**Table of basal-plane Drude plasma energy, bulk modulus, electron–phonon coupling constant and density for crystals of space group P6/mmm**

Below are 13 crystals of space group P6/mmm. For each one, unnamed-code calculations at the PBEsol level give the basal-plane Drude plasma energy, bulk modulus, electron–phonon coupling constant and density shown.

| crystal | basal-plane Drude plasma energy (eV) | bulk modulus (GPa) | electron–phonon coupling λ | density (g/cm³) |
|---|---|---|---|---|
| InNi3Sn2 | 3.062 | 128 | 0.14 | 8.713 |
| SrGa2Pt3 | 3.141 | 144 | 0.30 | 12.450 |
| Ti | 3.281 | 120 | 0.47 | 4.825 |
| CaPd5 | 4.676 | 138 | 0.37 | 9.053 |
| In2Ni3Sn | 3.660 | 124 | 0.19 | 8.676 |
| Cu2Mo | 4.441 | 212 | 0.56 | 9.805 |
| MgCu2 | 8.661 | 94 | 0.38 | 6.042 |
| LuB2 | 6.018 | 188 | 0.36 | 10.018 |
| NaAu2 | 6.506 | 85 | 0.19 | 12.417 |
| ZrB2 | 4.530 | 251 | 0.11 | 6.199 |
| TiCu2 | 4.562 | 154 | 0.52 | 7.588 |
| SrPd5 | 4.337 | 130 | 0.35 | 9.489 |
| SrGa2Ag3 | 4.482 | 71 | 0.54 | 7.531 |

Of all entries, MgCu2 shows the highest basal-plane Drude plasma energy (8.661 eV) and InNi3Sn2 the lowest (3.062 eV). Knowing the basal-plane Drude plasma energy of a crystal here tells you little about its electron–phonon coupling constant. The basal-plane Drude plasma energy is 4.530 eV for ZrB2 and 4.482 eV for SrGa2Ag3, almost equal. The electron–phonon coupling constant, however, is 0.11 for ZrB2 and 0.54 for SrGa2Ag3. Averaged over the 3 crystals that contain copper, the basal-plane Drude plasma energy comes to 5.888 eV. The other crystals give a mean of 4.369 eV.